The band gaps given here for 10 crystals of space group I4/mcm are computed values. They come from HSE06 calculations carried out with the unnamed plane-wave code. The crystal structures were relaxed beforehand with PBE. The mean atomic mass is given for reference. It is obtained from the formula, not from the calculations.

| crystal | band gap (eV) | mean atomic mass (u) |
|---|---|---|
| CdCuF4 | 5.0 | 42.0 |
| ScBiO3 | 1.8 | 60.4 |
| LaTiO3 | 0.0 | 47.0 |
| LaAlO3 | 4.9 | 42.8 |
| SrZrO3 | 5.2 | 45.4 |
| SrSnO3 | 3.1 | 50.9 |
| SrTiO3 | 3.4 | 36.7 |
| KSn2Cl5 | 3.9 | 56.7 |
| SrHfO3 | 5.7 | 62.8 |
| LaLuO3 | 4.1 | 72.4 |

Of all crystals listed, SrHfO3 has the largest band gap (5.7 eV). LaTiO3 has the smallest band gap (0.0 eV). No clear trend links the mean atomic mass to the band gap here.